Fermi velocity and bulk modulus of crystals that contain tellurium

In the table, 6 crystals that contain tellurium are given with their Fermi velocity and bulk modulus, which were obtained from PBE calculations in VASP 6.6.1.

| crystal | structure | mean Fermi velocity (×10⁵ m/s) | bulk modulus (GPa) |
|---|---|---|---|
| NdTe | rock salt | 1.0 | 52 |
| LaTe | rock salt | 6.2 | 55 |
| Hg2TeSe | P4/mmm | 6.3 | 51 |
| InCuTe2 | P4/mmm | 6.7 | 53 |
| HgTe | rock salt | 7.6 | 47 |
| Ga2TeS | R-3m | 7.9 | 54 |

The bulk modulus of LaTe, 55 GPa, is the highest value in the table. At the other end, 47 GPa is obtained for HgTe. In this table, bulk modulus and Fermi velocity do not appear to be related in any clear way.